Surface energy, electron affinity and minimum direct gap of films that contain lead

For 11 films that contain lead, the table gives the surface energy, electron affinity and minimum direct gap as calculated with PBEsol in GPAW.

| crystal | crystal structure | film | surface energy (J/m²) | electron affinity (eV) | minimum direct gap (eV) |
|---|---|---|---|---|---|
| Sn4Pb2Te3Se3(110) | P2/m | 11.3 Å | 0.404 | 4.3 | 0.20 |
| SnPbTeSe(11-20) | R3m | 6.6 Å | 0.450 | 4.1 | 0.57 |
| BaPbS2(11-20) | R-3m | 6.5 Å | 0.682 | 3.0 | 0.58 |
| SnPbSeS(11-20) | R3m | 6.3 Å | 0.462 | 4.0 | 0.65 |
| Sn2PbSe3(11-20) | P-3m1 | 8.5 Å | 0.337 | 3.8 | 0.72 |
| Pb5Te3Se2(010) | C2/m | 12.6 Å | 0.229 | 3.7 | 0.82 |
| PbSe(110) | rock salt | 8.6 Å | 0.357 | 3.7 | 1.05 |
| Pb4Se3S(110) | P4/mmm | 6.0 Å | 0.182 | 3.2 | 1.20 |
| Pb2TeS(11-20) | R-3m | 4.4 Å | 0.251 | 3.4 | 1.54 |
| PbBr2(100) | rutile | 17.6 Å | 0.136 | 4.1 | 2.71 |
| PbSO3(001) | Pnma | 13.5 Å | 0.244 | 2.6 | 3.52 |

A larger minimum direct gap mostly goes with a lower surface energy in this table. BaPbS2(11-20) goes against this tendency. Its minimum direct gap is larger than that of Sn4Pb2Te3Se3(110) (0.58 eV against 0.20 eV), yet its surface energy, 0.682 J/m², is higher than the 0.404 J/m² of Sn4Pb2Te3Se3(110).

A second exception involves Pb2TeS(11-20) and Pb5Te3Se2(010). Pb2TeS(11-20) has the larger minimum direct gap (1.54 eV against 0.82 eV), yet its surface energy of 0.251 J/m² is higher than the 0.229 J/m² found for Pb5Te3Se2(010). With almost equal minimum direct gap, 0.57 eV for SnPbTeSe(11-20) and 0.58 eV for BaPbS2(11-20), the two crystals still differ clearly in surface energy, 0.450 J/m² against 0.682 J/m². BaPbS2(11-20) has the highest surface energy in the table, 0.682 J/m², and PbBr2(100) the lowest, 0.136 J/m².